Computed surface energy and band gap of films with (010) faces that contain phosphorus

This table lists surface energy and band gap for 10 films with (010) faces that contain phosphorus. All values were calculated with PBEsol in Quantum ESPRESSO.

| crystal | crystal structure | film | surface energy (J/m²) | band gap (eV) |
|---|---|---|---|---|
| AlGa2InP4(010) | Cm | 3.9 Å | 0.6 | 1.95 |
| GaAlP2(010) | Pmc2_1 | 13.3 Å | 0.9 | 1.52 |
| Ga4InP5(010) | Cm | 7.8 Å | 0.8 | 1.16 |
| GaIn3P4(010) | Cm | 6.1 Å | 0.7 | 1.14 |
| Ga4InSb4P(010) | Cm | 4.3 Å | 0.5 | 1.08 |
| GaIn4As4P(010) | Imm2 | 4.2 Å | 0.5 | 0.88 |
| Al2B3P5(010) | Cm | 6.8 Å | 1.1 | 0.70 |
| Al3GaSb3P(010) | Cm | 6.3 Å | 0.7 | 0.00 |
| Bi4PClO4(010) | C2/m | 5.7 Å | 0.7 | 0.00 |
| Mn2AsP(010) | Pmc2_1 | 11.8 Å | 2.2 | 0.00 |

No clear trend links surface energy and band gap in these data. The mean surface energy is 0.7 J/m² for the 7 crystals that contain gallium. For the remaining crystals it is 1.3 J/m².